## Log entry: elastic constant C11, effective electron mass and heat capacity at 300 K of crystals of space group P-3m1

For 15 crystals of space group P-3m1 I ran PBEsol calculations in Quantum ESPRESSO 7.5 to get the elastic constant C11, effective electron mass and heat capacity at 300 K. The values are in the table.

```
crystal,C11 (GPa),electron mass (mₑ),isobaric heat capacity at 300 K (J/(K·mol of atoms))
Rb2PdC2,36.2,0.42,21.54
Sc2AlN3,455.0,0.29,18.47
Cs2PdC2,33.7,0.45,21.63
CaMg2Sb2,83.0,0.30,24.03
CaCd2P2,127.8,0.11,23.82
BaMg2As2,92.5,0.36,23.86
SrMg2Sb2,80.0,0.29,24.15
Al2GaN3,566.5,0.35,17.77
ScIn2N3,366.9,0.16,20.82
Sc2GaN3,424.0,0.38,19.54
CaZn2As2,136.1,0.20,24.19
Y2O3,258.7,0.78,20.60
BaMg2Sb2,74.9,0.32,24.23
SiGe,159.3,0.21,21.65
KAu3Se2,34.4,0.28,24.85
```

The elastic constant C11 runs from 33.7 GPa for Cs2PdC2 up to 566.5 GPa for Al2GaN3. Crystals with a higher elastic constant C11 mostly have a lower heat capacity at 300 K, though not in every case. I note CaZn2As2 as an exception. Against Rb2PdC2, it has the higher elastic constant C11 (136.1 GPa against 36.2 GPa), while its heat capacity at 300 K is higher (24.19 J/(K·mol of atoms) against 21.54 J/(K·mol of atoms)). There is one more case of this kind. Although the elastic constant C11 of CaMg2Sb2 (83.0 GPa) is higher than that of Cs2PdC2 (33.7 GPa), the heat capacity at 300 K of CaMg2Sb2 is higher, 24.03 J/(K·mol of atoms) compared with 21.63 J/(K·mol of atoms) for Cs2PdC2. I followed one element down its group: CaMg2Sb2 83.0 GPa, SrMg2Sb2 80.0 GPa, BaMg2Sb2 74.9 GPa. The elastic constant C11 falls at every step.